## Crystals of space group Pmm2, computed Fermi velocities

Below are Fermi velocities of 18 crystals of space group Pmm2. The values come from r2SCAN calculations run in GPAW 26.7.0. All structures were relaxed with PBEsol before these calculations. Mean atomic mass follows directly from composition and needs no calculation. Calculations of this kind leave open whether each crystal can be made. Some of them exist only on paper.

\begin{tabular}{lrr}
\hline
crystal & mean Fermi velocity (×10⁵ m/s) & mean atomic mass (u) \\
\hline
TaGe2Pb & 4.041 & 133.35 \\
TaWAs2 & 4.570 & 128.66 \\
GaBiAsP & 5.395 & 96.15 \\
GaAuAsP & 7.317 & 93.15 \\
FeCo2Pt & 2.931 & 92.20 \\
TaSiSnC & 4.025 & 84.94 \\
TaNbP2 & 3.773 & 83.95 \\
InBSbAs & 6.695 & 80.58 \\
GaInSbN & 8.048 & 80.08 \\
WMoC2 & 5.178 & 75.95 \\
GaSbAsP & 5.633 & 74.34 \\
InBSbP & 7.056 & 69.59 \\
TaCrN2 & 2.604 & 65.24 \\
AlNiCuRh & 2.883 & 63.03 \\
SnGeSiC & 8.864 & 57.86 \\
InFePN & 4.181 & 53.91 \\
CrMoC2 & 4.128 & 42.99 \\
TiMoC2 & 2.758 & 41.96 \\
\hline
\end{tabular}

SnGeSiC has the highest Fermi velocity, 8.864 ×10⁵ m/s. TaCrN2 has the lowest, 2.604 ×10⁵ m/s. Sorting by Fermi velocity gives no recognisable pattern in mean atomic mass. TaGe2Pb and TaSiSnC have nearly the same Fermi velocity (4.041 ×10⁵ m/s, 4.025 ×10⁵ m/s) but clearly different mean atomic mass (133.35 u, 84.94 u). For the 4 crystals that contain antimony, the mean Fermi velocity comes to 6.858 ×10⁵ m/s. The other crystals give 4.475 ×10⁵ m/s.